**Crystals that contain nitrogen: density of states near the Fermi level, formation energy and mean nearest-neighbour distance**

The calculations used LDA as implemented in VASP. They were carried out for 8 crystals that contain nitrogen. The table gives the resulting density of states near the Fermi level, formation energy and mean nearest-neighbour distance. The mean atomic mass was taken from the formula. The calculations do not affect it.

| crystal | mean atomic mass (u) | DOS within 0.2 eV of the Fermi level (states/eV per atom) | formation energy (eV/atom) | mean nearest-neighbour distance (Å) |
|---|---|---|---|---|
| In3As2N (P3m1) | 84.7 | 0.13 | 0.0096 | 2.38 |
| Sc2VN3 (P-3m1) | 30.5 | 0.27 | −2.0312 | 2.13 |
| Zr2Ti3N5 (R-3m) | 39.6 | 0.38 | −2.1387 | 2.14 |
| TaWN2 (P3m1) | 98.2 | 0.74 | −0.7037 | 1.96 |
| ZrV4N5 (I4/mmm) | 36.5 | 0.65 | −1.4759 | 1.98 |
| TaWSiN (Pmm2) | 101.7 | 0.36 | −0.4272 | 2.28 |
| HfTi2N2O (I4mm) | 53.0 | 0.47 | −2.3882 | 2.08 |
| Ta2N (R-3m) | 125.3 | 0.59 | −1.0002 | 2.16 |

The table shows a tendency. A higher density of states near the Fermi level usually comes with a smaller mean nearest-neighbour distance. Ta2N does not fit this pattern when set beside Sc2VN3. Its density of states near the Fermi level is higher, 0.59 states/eV per atom against 0.27 states/eV per atom. Its mean nearest-neighbour distance is larger, 2.16 Å against 2.13 Å. Split the table into the 3 crystals that contain tantalum and the others. The mean density of states near the Fermi level is 0.56 states/eV per atom in the first group. It is 0.38 states/eV per atom in the second.